Computed Young's modulus and elastic constant C13, crystals of space group P-6m2

The table below lists the Young's modulus and elastic constant C13 of 12 crystals of space group P-6m2, which I calculated with MACE-MPA-0 in MACE 0.3.16.

\begin{tabular}{lrr}
\hline
crystal & Young's modulus (GPa) & C13 (GPa) \\
\hline
InAgPb2 & 16.4 & 29.4 \\
Th2Au3Pt & 29.7 & 80.5 \\
KZn4BiO3 & 52.5 & 22.3 \\
Ti12TlCd2Sn & 67.9 & 66.1 \\
La2Be3As4 & 76.0 & 28.4 \\
In2Ni3Au & 108.4 & 48.3 \\
Y2AlCoO6 & 163.6 & 138.1 \\
AlGaIn2O4 & 166.3 & 35.1 \\
Hf4ZnPbC2 & 190.4 & 68.7 \\
Co2Ru4WMo & 287.8 & 212.4 \\
ScTaCO & 330.2 & 144.7 \\
PtRu5 & 443.6 & 179.9 \\
\hline
\end{tabular}

PtRu5 has the highest Young's modulus in the table, 443.6 GPa, and InAgPb2 has the lowest Young's modulus, 16.4 GPa. Sorting by Young's modulus roughly sorts by elastic constant C13 too, since higher Young's moduli tend to come with higher elastic constants C13.

AlGaIn2O4 and Th2Au3Pt go against this. AlGaIn2O4 has the higher Young's modulus of the two, 166.3 GPa compared with 29.7 GPa, but its elastic constant C13, 35.1 GPa, is lower than the 80.5 GPa of Th2Au3Pt. Similar Young's modulus does not mean similar elastic constant C13 here: Y2AlCoO6 (163.6 GPa, 138.1 GPa) and AlGaIn2O4 (166.3 GPa, 35.1 GPa).

I keep in mind that calculations like these say nothing about whether each crystal can be made, and some exist only on paper.